## Distance to the site's neighbours and substitution energy of aluminium-doped crystals

The distance to the site's neighbours and substitution energy shown here for 9 aluminium-doped crystals were not measured but calculated, with PBE as implemented in GPAW.

```
crystal	crystal structure	defect	mean distance to neighbours (Å)	substitution energy (eV)
BAs	–	Al-doped, sheet, cell of 32 atoms	2.36	0.13
Si	Ia-3	Al-doped, cell of 32 atoms	2.49	0.43
GaMo3	Pm-3n	Al-doped, cell of 32 atoms	2.77	-0.30
SnPb2S3	P2_1/m	Al-doped, cell of 24 atoms	2.51	-0.09
BP	–	Al-doped, sheet, cell of 32 atoms	2.23	1.16
GeSn	zinc blende	Al-doped, cell of 32 atoms	2.53	0.07
MnBi2Te4	–	Al-doped, sheet, cell of 28 atoms	2.92	-0.31
SiGe3	R-3m	Al-doped, cell of 32 atoms	2.47	0.38
Si2Ge3Sn	P3m1	Al-doped, cell of 24 atoms	2.47	-0.28
```

The substitution energy was highest for Al-doped BP, at 1.16 eV, and lowest for Al-doped MnBi2Te4, at −0.31 eV. The substitution energy and the distance to the site's neighbours tended to move in opposite directions: where the substitution energy was higher, the distance to the site's neighbours was usually smaller. A comparison of Al-doped Si and Al-doped BAs gave a contrary result: Al-doped Si had a higher substitution energy (0.43 eV, against 0.13 eV for Al-doped BAs), but its distance to the site's neighbours was larger (2.49 Å, against 2.36 Å). The defects were treated as neutral, and their energies referred to atoms exchanged with the pure elements.